Calculated formation energies (method PBE, code CP2K) are tabulated for 17 crystals that contain cobalt. The mean atomic mass is not a result of the calculations. It follows from the formula.

| crystal | formation energy (eV/atom) | mean atomic mass (u) |
|---|---|---|
| Al5CoCu (Cm) | -0.13 | 36.8 |
| Co2NiRuSi8 (Cm) | -0.39 | 41.9 |
| Co3Ru2Si10 (I4/mmm) | -0.31 | 44.0 |
| MgZn2Cd2CoO6 (Cm) | -1.29 | 44.6 |
| YCo3B2 (P6/mmm) | -0.48 | 47.9 |
| CoNi2Si4Ge2 (Imm2) | -0.26 | 48.2 |
| Al2Ga3Co5 (R-3m) | -0.38 | 55.8 |
| CoPtRuSi6 (Cmcm) | -0.36 | 58.2 |
| CoNi2SiGe5 (Imm2) | -0.15 | 63.1 |
| AlGaCoRu (P4mm) | -0.40 | 64.2 |
| Lu2Co3Si5 (Ibam) | -0.69 | 66.7 |
| CoNi2Pt4IrSi8 (Cm) | -0.60 | 85.8 |
| TiCo3Rh3W (P-4m2) | -0.32 | 89.7 |
| Hf3Co2Si3 (Cmcm) | -0.84 | 92.2 |
| CoRu11 (Pmm2) | 0.04 | 97.6 |
| HfCo3Ir3As4 (Amm2) | -0.21 | 112.0 |
| TiCo3Ir3Mo (Pm) | -0.32 | 112.2 |

Mean atomic mass and formation energy show no consistent trend with respect to each other here. The highest formation energy belongs to CoRu11 and the lowest formation energy to MgZn2Cd2CoO6. The mean atomic mass of Co3Ru2Si10 (44.0 u) is close to that of MgZn2Cd2CoO6 (44.6 u). Their formation energies, -0.31 eV/atom and -1.29 eV/atom, are not.